**Results for sheets that contain tellurium: density of states near the Fermi level and work function**

The following 11 sheets that contain tellurium are shown with density of states near the Fermi level and work function. The calculations used r2SCAN and were run in VASP. All calculations start from structures relaxed with PBE.

```json
[
  {"crystal": "ReTeSe", "DOS within 0.2 eV of the Fermi level (states/eV per atom)": 0.3, "work function (eV)": 4.23},
  {"crystal": "ReMoTe4", "DOS within 0.2 eV of the Fermi level (states/eV per atom)": 0.3, "work function (eV)": 4.53},
  {"crystal": "Zr2HfPtTe8", "DOS within 0.2 eV of the Fermi level (states/eV per atom)": 0.2, "work function (eV)": 4.84},
  {"crystal": "Au2Te2S", "DOS within 0.2 eV of the Fermi level (states/eV per atom)": 0.6, "work function (eV)": 4.90},
  {"crystal": "Zr2Te3Se", "DOS within 0.2 eV of the Fermi level (states/eV per atom)": 0.2, "work function (eV)": 4.95},
  {"crystal": "TaWTe4", "DOS within 0.2 eV of the Fermi level (states/eV per atom)": 0.6, "work function (eV)": 4.99},
  {"crystal": "VPt2Te6", "DOS within 0.2 eV of the Fermi level (states/eV per atom)": 0.3, "work function (eV)": 5.10},
  {"crystal": "GaSbTe3", "DOS within 0.2 eV of the Fermi level (states/eV per atom)": 0.3, "work function (eV)": 5.12},
  {"crystal": "SnTeS", "DOS within 0.2 eV of the Fermi level (states/eV per atom)": 0.2, "work function (eV)": 5.32},
  {"crystal": "In2Te2S", "DOS within 0.2 eV of the Fermi level (states/eV per atom)": 0.3, "work function (eV)": 5.39},
  {"crystal": "Ga4Bi2Te3Se6", "DOS within 0.2 eV of the Fermi level (states/eV per atom)": 0.2, "work function (eV)": 5.58}
]
```

The work function and the density of states near the Fermi level show no clear relation here. The work function of Au2Te2S (4.90 eV) is close to that of Zr2Te3Se (4.95 eV). The density of states near the Fermi level, though, is 0.6 states/eV per atom for Au2Te2S and 0.2 states/eV per atom for Zr2Te3Se. The work function ranges from 4.23 eV for ReTeSe to 5.58 eV for Ga4Bi2Te3Se6.